Results for the density, formation energy, volume per atom and lattice parameter b of crystals of space group P2 that contain selenium

We calculated the density, formation energy, volume per atom and lattice parameter b of 6 crystals of space group P2 that contain selenium with r2SCAN, using VASP 6.6.1, and collected the results in the table below. Calculations of this kind did not establish whether all of these crystals can be made, and some exist only on paper.

```
crystal       density (g/cm³)  formation energy (eV/atom)  volume per atom (Å³)   b (Å)
ZnCdW2Se8                7.18                     −0.2456                  22.7  7.3354
Hf3SnSe8                 7.01                     −1.1208                  25.4  7.5917
AlCuMo2Se8               6.18                     −0.3362                  20.5  7.2107
Zn2Cd2TeSe2S             5.33                     −0.7219                  26.2  6.0024
ZrWSn2Se4S4              5.24                     −0.6981                  25.2  7.6259
ZnCd5SeS5                4.82                     −0.8086                  24.9  5.8403
```

The volume per atom ranged from 20.5 Å³ for AlCuMo2Se8 to 26.2 Å³ for Zn2Cd2TeSe2S. The data showed a general tendency for the volume per atom to be smaller where the formation energy was higher. Against this tendency, the formation energy of ZnCdW2Se8 (−0.2456 eV/atom) exceeded that of AlCuMo2Se8 (−0.3362 eV/atom), while the volume per atom of ZnCdW2Se8, at 22.7 Å³, was larger than that of AlCuMo2Se8, at 20.5 Å³. The mean volume per atom was 25.4 Å³ among the 3 crystals that contain sulfur and 22.9 Å³ among the others.